The minimum direct gap and energy above the bulk shown for these 8 sheets that contain sulfur are calculated values, obtained with r2SCAN+D3(BJ)-ATM in the unnamed code.

| crystal | form | minimum direct gap (eV) | energy above the bulk (J/m²) |
|---|---|---|---|
| V2Pd3S8 | 3 layers | 1.41 | 0.41 |
| MoS2 | 2 layers | 1.75 | 0.32 |
| ZrS3 | 2 layers | 1.52 | 0.30 |
| Li3AlGa2S6 | 2 layers | 2.93 | 0.25 |
| Sn2SeS3 | single layer | 1.54 | 0.23 |
| NbReMoS6 | single layer | 1.38 | 0.31 |
| MoSeS | 3 layers | 1.62 | 0.31 |
| BiSbS3 | 3 layers | 1.06 | 0.22 |

No other crystal in the table reaches the energy above the bulk of V2Pd3S8, 0.41 J/m², and none falls below that of BiSbS3, 0.22 J/m². There is no obvious trend linking energy above the bulk to minimum direct gap among these crystals.